# Table of outward shift of the neighbours and maximum shift of a host atom for point defects in crystals that contain indium

Calculations with LDA in VASP 6.6.1 give the outward shift of the neighbours and maximum shift of a host atom listed below for 14 point defects in crystals that contain indium.

| crystal | crystal structure | defect | mean outward shift of neighbours (Å) | max. shift of a host atom (Å) |
|---|---|---|---|---|
| InFeO3 | P6_3/mmc | Fe-on-In antisite, cell of 30 atoms | −0.219 | 0.222 |
| GaIn2AsP2 | P3m1 | P vacancy (next to 1 Ga and 3 In), cell of 23 atoms | −0.224 | 0.246 |
| AlGaInAs3 | Pmm2 | Ga-on-In antisite (site 2 of 2), cell of 24 atoms | −0.135 | 0.142 |
| Al2InSb2As | I-4m2 | As vacancy, cell of 29 atoms | −0.332 | 0.550 |
| InBP2 | R3m | B-on-P antisite (3-fold site), cell of 28 atoms | −0.227 | 0.378 |
| In2AsP | Pmm2 | As vacancy, +1% biaxial strain in the (100) plane, cell of 31 atoms | −0.328 | 0.474 |
| In2Pt10AsP | Pmmm | P-on-In antisite, cell of 28 atoms | −0.026 | 0.078 |
| AlIn2AsP2 | P-3m1 | As vacancy, cell of 23 atoms | 0.051 | 0.073 |
| GaInSbAs | P3m1 | As vacancy, cell of 35 atoms | −0.432 | 0.645 |
| ScAlInN3 | P3m1 | Al vacancy, cell of 23 atoms | 0.142 | 0.171 |
| YInAg4 | F-43m | In-on-Ag antisite, cell of 24 atoms | 0.006 | 0.085 |
| Lu3In2N5 | C2/m | N vacancy (site 1 of 3), cell of 29 atoms | 0.025 | 0.122 |
| Ga5InSbAs5 | P3m1 | Sb-on-Ga antisite (site 5 of 5), cell of 36 atoms | 0.267 | 0.292 |
| GaInSb2 | P-4m2 | Ga-on-In antisite, cell of 32 atoms | −0.128 | 0.128 |

The maximum shift of a host atom is largest for the As vacancy in GaInSbAs, at 0.645 Å, and smallest for the As vacancy in AlIn2AsP2, at 0.073 Å. Crystals with a larger outward shift of the neighbours tend to have a smaller maximum shift of a host atom. An exception is found in the Sb-on-Ga antisite in Ga5InSbAs5 and the P-on-In antisite in In2Pt10AsP: although the outward shift of the neighbours of the Sb-on-Ga antisite in Ga5InSbAs5 is larger (0.267 Å against −0.026 Å), its maximum shift of a host atom is larger than that of the P-on-In antisite in In2Pt10AsP (0.292 Å against 0.078 Å). Similarly, the Al vacancy in ScAlInN3 and the In-on-Ag antisite in YInAg4 do not conform. The outward shift of the neighbours of the Al vacancy in ScAlInN3, 0.142 Å, is larger than the 0.006 Å of the In-on-Ag antisite in YInAg4. Even so, the maximum shift of a host atom of the Al vacancy in ScAlInN3 (0.171 Å) is larger than that of the In-on-Ag antisite in YInAg4 (0.085 Å).